The following table collects the calculated degree of spin polarisation near the Fermi level, density of states near the Fermi level and maximum atomic spin moment of 7 crystals of two elements. The calculations were carried out in ABINIT at the PBEsol level. All calculations use structures relaxed beforehand with PBE. The mean atomic mass given in the table is not a result of the calculations but follows directly from the chemical formula.

| crystal | structure | degree of spin polarisation (%) | mean atomic mass (u) | DOS within 0.2 eV of the Fermi level (states/eV per atom) | max. spin moment of an atom (μB) |
|---|---|---|---|---|---|
| CoAg | WC type | 73.9 | 83.4 | 1.2 | 1.806 |
| Ru3Si | Fm-3m | 8.2 | 82.8 | 1.4 | 0.943 |
| FePd | CsCl type | 84.6 | 81.1 | 1.5 | 3.083 |
| FeCo | CsCl type | 58.4 | 57.4 | 0.7 | 2.788 |
| FeNi | P4/mmm | 49.9 | 57.3 | 0.6 | 2.677 |
| MnFe | CsCl type | 47.9 | 55.4 | 1.2 | 1.764 |
| Fe3Si | Fm-3m | 8.5 | 48.9 | 0.8 | 2.531 |

The maximum atomic spin moment and the degree of spin polarisation near the Fermi level tend to rise together across the table. An exception is FeNi compared with CoAg. Although FeNi has the larger maximum atomic spin moment, 2.677 μB against 1.806 μB, its degree of spin polarisation near the Fermi level of 49.9 % is lower than the 73.9 % of CoAg. The highest degree of spin polarisation near the Fermi level in the table belongs to FePd, with 84.6 %, and the lowest to Ru3Si, with 8.2 %.